# A table of band gaps for crystals of space group R3

The band gaps of 11 crystals of space group R3 were calculated with PBEsol in GPAW 26.7.0, and the results are collected in the following table. The crystal structures used here had been relaxed beforehand with another method, PBE. The mean atomic mass is simply obtained from the formula of each crystal, not from the calculations.

| crystal | band gap (eV) | mean atomic mass (u) |
|---|---|---|
| KNaP2O6 | 4.43 | 22.0 |
| YFeBi2O6 | 1.08 | 65.9 |
| NbAlCd2S6 | 0.97 | 53.7 |
| Ag6MoSiO8 | 0.77 | 56.2 |
| Li2NbVS6 | 0.50 | 35.0 |
| InFe3O6 | 0.49 | 37.8 |
| Pd4Te3S5 | 0.00 | 80.7 |
| Sc2AlRuO6 | 0.00 | 31.4 |
| MnCoSn2O6 | 0.00 | 44.7 |
| Co3RhSi4 | 0.00 | 49.0 |
| Ti2AlRuO6 | 0.00 | 32.0 |

Sorting the crystals by mean atomic mass leaves the band gap scattered, so within this table the two are not clearly related.